**Calculated density of states near the Fermi level, band gap and maximum atomic spin moment of crystals of space group Cmcm**

This page collects calculated density of states near the Fermi level, band gap and maximum atomic spin moment for 8 crystals of space group Cmcm. The calculations used r2SCAN as implemented in VASP 6.6.1.

```
crystal  DOS within 0.2 eV of the Fermi level (states/eV per atom)  band gap (eV)  max. spin moment of an atom (μB)
MnPbO2                                                        0.18            0.0                              3.25
MnB                                                           0.32            0.0                              2.29
CaRhO3                                                        0.27            0.0                              0.58
SrNiO2                                                        0.35            0.0                              1.54
CeAl2Ni                                                       1.62            0.0                              0.76
FePbO2                                                        0.31            0.0                              2.60
FeB                                                           0.48            0.0                              2.03
MnCu2Sn                                                       0.40            0.0                              3.90
```

Of all entries, MnCu2Sn reaches the largest maximum atomic spin moment with 3.90 μB, while CaRhO3 stays at 0.58 μB, the smallest value listed. The density of states near the Fermi level and the maximum atomic spin moment show no clear relation in this table.